Crystals that contain zinc: calculated formation energy, band gap and effective electron mass

The formation energy, band gap and effective electron mass shown here for 9 crystals that contain zinc were obtained by calculation, with r2SCAN-L as the method and VASP as the program.

| crystal | structure | formation energy (eV/atom) | band gap (eV) | electron mass (mₑ) |
|---|---|---|---|---|
| ZnBeS2 | I-42d | −1.06 | 3.5 | 0.412 |
| Sc2ZnO4 | R3m | −3.03 | 2.9 | 0.829 |
| HfZn2SnO6 | R3 | −2.21 | 2.7 | 0.312 |
| Zn2AlAgS4 | I-42m | −0.91 | 2.2 | 0.219 |
| ZnAlCdAgS4 | I-4 | −0.88 | 1.9 | 0.211 |
| Zn4CdSe3S2 | I-4m2 | −0.82 | 1.5 | 0.139 |
| CaZnO2 | P-4m2 | −2.22 | 1.4 | 0.280 |
| MgZnGe2As4 | I-4 | −0.26 | 0.6 | 0.056 |
| Zn3TeS2 | P3m1 | −0.74 | 0.6 | 0.161 |

The formation energy and the effective electron mass tend to run against each other. Where the formation energy is higher, the effective electron mass is mostly smaller. One exception is ZnBeS2 compared with CaZnO2. Although the formation energy of ZnBeS2 is higher, at −1.06 eV/atom against −2.22 eV/atom, its effective electron mass of 0.412 mₑ is larger than the 0.280 mₑ of CaZnO2. The formation energy spans from −3.03 eV/atom for Sc2ZnO4 up to −0.26 eV/atom for MgZnGe2As4.